# Crystals that contain rhodium: calculated band gap, density and volume per atom

The band gap, density and volume per atom of 14 crystals that contain rhodium have been calculated with HSE06, using VASP. The results are collected in the following table. It should be kept in mind that the mean atomic mass is given by the formula alone.

| crystal | band gap (eV) | mean atomic mass (u) | density (g/cm³) | volume per atom (Å³) |
|---|---|---|---|---|
| LiLuRhSb (F-43m) | 0.95 | 101.64 | 9.693 | 17.4 |
| ScRhS (half-Heusler) | 0.35 | 59.98 | 5.885 | 16.9 |
| PtRhSi (half-Heusler) | 0.00 | 108.69 | 12.339 | 14.6 |
| Au3Rh (Cu3Au type) | 0.00 | 173.45 | 17.447 | 16.5 |
| ScRhTe (half-Heusler) | 1.07 | 91.82 | 7.477 | 20.4 |
| RhSbS (P2_13) | 1.55 | 85.58 | 7.815 | 18.2 |
| Rh3IrSb4Se4 (R3) | 1.28 | 108.66 | 9.181 | 19.7 |
| Li2GaRh (F-43m) | 0.00 | 46.63 | 5.899 | 13.1 |
| LiYRhSb (F-43m) | 1.08 | 80.13 | 7.446 | 17.9 |
| LiYbRhSb (F-43m) | 0.00 | 101.17 | 9.498 | 17.7 |
| RhIrSb2Se2 (P2_1) | 1.42 | 116.10 | 9.791 | 19.7 |
| RhSbSe (P2_13) | 1.24 | 101.21 | 8.569 | 19.6 |
| RhIr3Sb4Se4 (R3) | 1.64 | 123.54 | 10.401 | 19.7 |
| LiScRhSb (F-43m) | 1.21 | 69.14 | 7.062 | 16.3 |

Crystals with a higher mean atomic mass tend to have a higher density as well. This tendency is not followed by ScRhS and Li2GaRh. Although ScRhS has the higher mean atomic mass (59.98 u, compared with 46.63 u for Li2GaRh), its density of 5.885 g/cm³ is lower than the 5.899 g/cm³ of Li2GaRh.

Density is obtained as the mean atomic mass divided by the volume per atom. With the mass in u and the volume in Å³, the quotient is multiplied by 1.6605 to give g/cm³. The lowest density was calculated for ScRhS and the highest for Au3Rh, with values of 5.885 g/cm³ and 17.447 g/cm³ respectively.